### Band gap and effective electron mass for a set of crystals of 5 elements

The table below gives the calculated band gap and effective electron mass of 13 crystals of 5 elements, obtained with mBJ in VASP. The crystal structures had been relaxed beforehand with PBEsol. Some of these crystals exist only on paper, and calculations of this sort do not show which of them can be made.

| crystal | structure | band gap (eV) | electron mass (mₑ) |
|---|---|---|---|
| BaSrZrSnO6 | Pmmm | 4.60 | 0.397 |
| HfSi2Ge4SnO16 | C2/m | 3.92 | 0.378 |
| ScAl4Ga2InO12 | Pm | 4.85 | 0.479 |
| RbK2Ta3B2O12 | Amm2 | 4.07 | 0.733 |
| ZrHfSn2Pb4O12 | Amm2 | 3.39 | 0.467 |
| ZrHfSiPbO8 | I-4m2 | 3.41 | 1.066 |
| ZrHfTiPb3O9 | P3m1 | 3.36 | 1.984 |
| Ga3In3Sb3As2P | Pm | 0.30 | 0.060 |
| SiGe2PbN4O2 | P1 | 2.75 | 0.646 |
| KNaTaNbO6 | R3m | 3.22 | 0.691 |
| Li4H4SeSO10 | P1 | 6.93 | 2.165 |
| HfSiGeSnO8 | I-4 | 4.48 | 0.455 |
| NaLiMgGeO4 | C2/m | 5.37 | 0.517 |

We see no obvious link between band gap and effective electron mass in this set. The largest effective electron mass belongs to Li4H4SeSO10 (2.165 mₑ), the smallest effective electron mass to Ga3In3Sb3As2P (0.060 mₑ). The band gap hardly separates ZrHfSn2Pb4O12 (3.39 eV) from ZrHfTiPb3O9 (3.36 eV), yet their effective electron masses are 0.467 mₑ and 1.984 mₑ.